# Calculated distance to the site's neighbours, change in volume per atom and density of states near the Fermi level for point defects in crystals that contain nickel

For 8 point defects in crystals that contain nickel, distance to the site's neighbours, change in volume per atom and density of states near the Fermi level as calculated with PBEsol using SIESTA.

| crystal | crystal structure | defect | mean distance to neighbours (Å) | change in volume (%) | DOS within 0.4 eV of the Fermi level (states/eV per atom) |
|---|---|---|---|---|---|
| FeNi | P4/mmm | 25% Pt, +0.75% biaxial strain in the (001) plane | 2.53 | 4.9 | 0.76 |
| Ni3S4 | Fd-3m | 8.33% Fe | 2.09 | -0.6 | 0.59 |
| NiAs2 | Pnnm | 25% Al | 2.54 | 6.0 | 0.36 |
| NiS2 | Pa-3 | 25% Sn | 2.70 | 12.8 | 0.68 |
| Ta2Ni | I4/mcm | 25% Co | 2.56 | -0.2 | 0.90 |
| Li2InNi | F-43m | 25% Co | 2.66 | 0.3 | 0.54 |
| Ni3PdSi4 | Pm | 8.33% Pt | 2.59 | 1.7 | 0.30 |
| NiSi2 | fluorite | Sc-doped, cell of 24 atoms | 2.59 | 5.0 | 0.34 |

In this table, distance to the site's neighbours does not follow density of states near the Fermi level in any clear way. Density of states near the Fermi level ranges from 0.30 states/eV per atom for Ni3PdSi4 with 8.33% Pt to 0.90 states/eV per atom for Ta2Ni with 25% Co.